### Crystals of space group Fm-3m: elastic constant C44, maximum atomic spin moment, band gap and density

Listed are 13 crystals of space group Fm-3m with their elastic constant C44, maximum atomic spin moment, band gap and density, as calculated with PBEsol in VASP.

| crystal | C44 (GPa) | max. spin moment of an atom (μB) | band gap (eV) | density (g/cm³) |
|---|---|---|---|---|
| FeNi6Pt | 142.61 | 3.0 | 0.00 | 11.19 |
| FeW3 | 139.89 | 1.8 | 0.00 | 17.26 |
| Ni7Au | 125.15 | 0.7 | 0.00 | 11.18 |
| SrCaMn2O6 | 111.92 | 2.6 | 0.00 | 5.22 |
| CoPt7 | 110.54 | 2.1 | 0.00 | 20.28 |
| Sr2HfFeO6 | 92.47 | 1.7 | 0.00 | 7.05 |
| Ba2FeTeO6 | 91.53 | 3.7 | 0.00 | 6.75 |
| Ba2MnTeO6 | 82.02 | 4.3 | 0.00 | 6.75 |
| Sr2NiMoO6 | 77.80 | 1.6 | 0.62 | 5.93 |
| Na2MnF6 | 13.42 | 2.7 | 2.37 | 3.19 |
| HfVF6 | 12.70 | 2.6 | 1.50 | 4.36 |
| Cs2MnCl6 | 7.79 | 2.8 | 1.44 | 3.43 |
| Cs2VPbBr6 | 7.76 | 2.6 | 0.58 | 4.92 |

The density and the elastic constant C44 largely follow each other: a higher density usually comes with a higher elastic constant C44. One exception is Cs2VPbBr6 compared with Na2MnF6: its density is higher (4.92 g/cm³ against 3.19 g/cm³), but its elastic constant C44 is lower (7.76 GPa against 13.42 GPa).

Ba2FeTeO6 is a further exception: its density is higher than that of SrCaMn2O6 (6.75 g/cm³ against 5.22 g/cm³), yet its elastic constant C44 is lower (91.53 GPa against 111.92 GPa). Of the crystals listed, 4 contain iron. Their mean elastic constant C44 is 116.62 GPa, compared with 61.01 GPa for the others.